### Effective hole mass, band gap and volume per atom of crystals of three elements

The table lists effective hole mass, band gap and volume per atom for 7 crystals of three elements, calculated with SCAN+rVV10 in VASP.

| crystal | structure | hole mass (mₑ) | band gap (eV) | volume per atom (Å³) |
|---|---|---|---|---|
| Pb2SeS | P-4m2 | 0.5 | 0.390 | 37.1 |
| Al3AsP2 | I-4m2 | 0.3 | 1.761 | 21.1 |
| Ba4SrO5 | I4/m | 1.0 | 2.432 | 20.2 |
| AgGaS2 | P3m1 | 0.5 | 1.144 | 18.5 |
| Ag2WO4 | spinel | 2.4 | 1.886 | 14.3 |
| SrHfO3 | I4/mcm | 2.1 | 4.609 | 13.4 |
| Hf2CN4 | P-3m1 | 1.3 | 2.801 | 12.0 |

The band gap ranges from 0.390 eV for Pb2SeS to 4.609 eV for SrHfO3. There is a general tendency for a larger band gap to go with a smaller volume per atom.

The comparison of Al3AsP2 with AgGaS2 runs against the tendency: the band gap of Al3AsP2 is larger (1.761 eV against 1.144 eV), whereas its volume per atom is larger (21.1 Å³ against 18.5 Å³). The mean band gap is 2.976 eV for the 3 crystals that contain oxygen and 1.524 eV for all other entries.